Listed below are 7 crystals of space group Pm-3m with their density, formation energy and mean nearest-neighbour distance. The values were calculated in SIESTA at the AM05 level. The column of mean atomic mass was derived from the formulas alone.

| crystal | density (g/cm³) | mean atomic mass (u) | formation energy (eV/atom) | mean nearest-neighbour distance (Å) |
|---|---|---|---|---|
| RbNa3F4 | 2.93 | 28.8 | −2.7377 | 2.5359 |
| Ca3ZnO4 | 4.05 | 31.2 | −2.6050 | 2.3388 |
| Cs3LiBr4 | 3.40 | 90.7 | −1.8437 | 3.5364 |
| La4SbAs3 | 6.23 | 112.8 | −1.4341 | 3.1099 |
| Ca3SnS | 3.12 | 54.2 | −1.1855 | 2.8405 |
| Ca3GeS | 2.66 | 45.0 | −1.0051 | 2.8124 |
| Ca3SiS | 2.16 | 36.1 | −0.8836 | 2.8012 |

The calculated mean nearest-neighbour distance was largest for Cs3LiBr4 (3.5364 Å) and smallest for Ca3ZnO4 (2.3388 Å). Crystals with a higher mean atomic mass mostly had a larger mean nearest-neighbour distance as well. Ca3ZnO4 and RbNa3F4 went against this. With a mean atomic mass of 31.2 u, Ca3ZnO4 exceeded RbNa3F4, at 28.8 u, yet the mean nearest-neighbour distance of Ca3ZnO4 was 2.3388 Å and thus smaller than the 2.5359 Å of RbNa3F4. The series Ca3SiS 2.8012 Å, Ca3GeS 2.8124 Å, Ca3SnS 2.8405 Å differed in one element only, taken from successive rows of one group. Each step down gave a higher mean nearest-neighbour distance.